## Table of Young's modulus and maximum zone-centre phonon frequency without LO shift for crystals that contain magnesium

Calculations with PBEsol in VASP gave the Young's modulus and maximum zone-centre phonon frequency without LO shift listed here for 9 crystals that contain magnesium.

```
crystal     structure  Young's modulus (GPa)  max. phonon at Γ, no LO shift (cm⁻¹)
MgScGaSnN4         Pm                  150.8                                 674.6
Li2MgGeO4        C2/m                  179.4                                 609.9
Mg3Be2Se4S      I-4m2                   59.1                                 521.9
LiMgP            Pnma                   99.3                                 428.9
MgSiAs2        Pna2_1                   69.7                                 400.7
Mg2Zn3SeS4        R3m                   65.4                                 400.7
LiMgAs           Pnma                   85.5                                 397.4
MgHgSn2As4        I-4                   58.0                                 284.6
KMg2Ga          F-43m                   22.1                                 191.5
```

As a tendency, crystals with a higher maximum zone-centre phonon frequency without LO shift also showed a higher Young's modulus. Mg3Be2Se4S and LiMgAs went against this. Mg3Be2Se4S had the higher maximum zone-centre phonon frequency without LO shift, 521.9 cm⁻¹ against 397.4 cm⁻¹, but its Young's modulus, 59.1 GPa, was lower than the 85.5 GPa of LiMgAs. The lowest Young's modulus in the table belonged to KMg2Ga (22.1 GPa), the highest to Li2MgGeO4 (179.4 GPa).